**Shear modulus, Debye temperature and formation energy of crystals of space group Cm**

For 11 crystals of space group Cm, the table gives the shear modulus, Debye temperature and formation energy, as calculated with PET-MAD-S 1.6 in UPET.

| crystal | shear modulus (GPa) | elastic Debye temperature (K) | formation energy (eV/atom) |
|---|---|---|---|
| Sc2AlGaN4 | 142.99 | 816.7 | -1.4620 |
| Mg3ZnCd2Se3S3 | 20.09 | 260.3 | -1.1853 |
| Al4As3P | 41.69 | 412.2 | -0.6411 |
| Zr4Si3Ge5 | 75.67 | 436.2 | -0.6273 |
| Al2Ga4SbAs3P2 | 40.76 | 351.1 | -0.4442 |
| Cu4I3Cl | 14.16 | 183.2 | -0.3461 |
| TaNb2C3 | 82.31 | 432.5 | -0.3362 |
| Cu5TeS4 | 19.00 | 244.7 | -0.2525 |
| Ga6Bi5Sb | 24.93 | 198.3 | -0.0612 |
| Si11Pb | 48.30 | 453.0 | 0.1176 |
| Si9GeC4 | 90.92 | 732.6 | 0.1782 |

Debye temperature: maximum 816.7 K (Sc2AlGaN4), minimum 183.2 K (Cu4I3Cl). The shear modulus tends to be higher where the Debye temperature is higher. Si11Pb and TaNb2C3 go against this. Si11Pb has the higher Debye temperature (453.0 K against 432.5 K), yet its shear modulus is lower: 48.30 GPa against 82.31 GPa.